# Table of defect formation energy and outward shift of the neighbours for point defects in crystals that contain antimony

Listed here are 9 point defects in crystals that contain antimony with their defect formation energy and outward shift of the neighbours. The values come from calculations with PBE+D3, run in CP2K.

```
crystal      crystal structure                                                                                     defect  defect formation energy (eV)  mean outward shift of neighbours (Å)
Sb2Te2S                     P1                                           Te-on-S antisite (site 1 of 3), cell of 30 atoms                          0.13                                  0.08
InSb3Te3Se3                 P1                                          Se-on-Sb antisite (site 3 of 3), cell of 30 atoms                          1.11                                  0.09
Sb2TeSe2                   R3m  Sb-on-Se antisite (6-fold site), +3% biaxial strain in the (0001) plane, cell of 35 atoms                          1.27                                  0.02
Sb2Te3                    R-3m                       Sb vacancy, +2% biaxial strain in the (0001) plane, cell of 34 atoms                          1.28                                  0.00
InSb3Te6                   R3m                                                 Te vacancy (site 5 of 6), cell of 29 atoms                          1.46                                  0.01
BiSbTe3                      –                                                        Sb vacancy, sheet, cell of 19 atoms                          1.80                                  0.20
BiSb3Te6                   R3m                                                 Sb vacancy (site 1 of 3), cell of 29 atoms                          1.85                                 -0.03
Al2GaInSb4                Pmm2                                       Sb vacancy (next to 2 Al and 2 In), cell of 31 atoms                          2.60                                 -0.30
Ag3SbS3                    R3c                                                               Sb vacancy, cell of 27 atoms                          3.03                                 -0.15
```

Between the Te-on-S antisite in Sb2Te2S, at 0.13 eV, and the Sb vacancy in Ag3SbS3, at 3.03 eV, lie all other defect formation energies of the table. A larger outward shift of the neighbours goes, on the whole, with a lower defect formation energy. Against the trend, the Sb vacancy in BiSbTe3 combines a larger outward shift of the neighbours than the Sb-on-Se antisite in Sb2TeSe2 (0.20 Å versus 0.02 Å) with a higher defect formation energy (1.80 eV versus 1.27 eV).